### Crystals of space group R3m: band gaps

Using GPAW with PBE+D3(BJ), we obtained the band gaps of 8 crystals of space group R3m, listed in the table below. All crystals entered the calculations in structures previously relaxed with PBEsol. No calculation was needed for the mean atomic mass, which follows from the formula.

| crystal | band gap (eV) | mean atomic mass (u) |
|---|---|---|
| MgAl3GaCdO8 | 3.197 | 29.7 |
| MgAlGa3CdO8 | 2.601 | 35.8 |
| MgAlGa3CdS8 | 1.567 | 45.0 |
| MgCuSe2 | 0.000 | 61.4 |
| MgAlGa3CdSe8 | 0.658 | 71.8 |
| K2SI3Br3 | 0.579 | 81.2 |
| Rb2SeI3Cl3 | 1.272 | 81.9 |
| LiGaTe2 | 0.000 | 83.0 |

The mean atomic mass and the band gap tend to move in opposite directions. Where the mean atomic mass is higher, the band gap is mostly smaller. An exception appears between Rb2SeI3Cl3 (mean atomic mass 81.9 u, band gap 1.272 eV) and MgCuSe2 (mean atomic mass 61.4 u, band gap 0.000 eV). The mean atomic mass is higher for Rb2SeI3Cl3, but its band gap is larger. The band gap decreases throughout the series MgAlGa3CdO8 2.601 eV, MgAlGa3CdS8 1.567 eV, MgAlGa3CdSe8 0.658 eV, in which only one element changes down a group. Band gaps calculated with PBE+D3(BJ) are usually smaller than measured ones.